### Computed minimum direct gaps for crystals of space group P3m1

Using VASP with G0W0@PBE, we computed the minimum direct gaps of 16 crystals of space group P3m1, and the table reports the results. All structures used here were relaxed beforehand with PBE. Unlike the other columns, the mean atomic mass is fixed by the formula and was not calculated.

| crystal | mean atomic mass (u) | minimum direct gap (eV) |
|---|---|---|
| AlGaBAs3 | 55.4 | 0.730 |
| Ga3AlN4 | 36.5 | 3.333 |
| Ga2InN3 | 49.4 | 0.946 |
| ScAlP2 | 33.5 | 2.720 |
| LaAgSO | 73.7 | 0.909 |
| ScGaInN3 | 45.3 | 2.283 |
| ScAlN2 | 25.0 | 4.471 |
| ScAlAs2 | 55.4 | 2.408 |
| CdPbSe2 | 119.4 | 2.081 |
| Al2InN3 | 35.1 | 2.098 |
| AlGa3P4 | 45.0 | 2.171 |
| ZnPbTeSe | 119.8 | 1.985 |
| Cd2HgS3 | 86.9 | 0.737 |
| SiC2 | 17.4 | 3.992 |
| ScBN2 | 20.9 | 3.063 |
| Ga4As3P | 66.8 | 1.168 |

The minimum direct gap ranges from 0.730 eV for AlGaBAs3 to 4.471 eV for ScAlN2. In general, the mean atomic mass is lower where the minimum direct gap is larger, with some exceptions. Compared with AlGaBAs3, ZnPbTeSe has a larger minimum direct gap (1.985 eV versus 0.730 eV) but a mean atomic mass that is higher (119.8 u versus 55.4 u), contrary to the general tendency. A mean minimum direct gap of 2.989 eV is found for the 5 crystals that contain scandium, compared with 1.832 eV for the rest.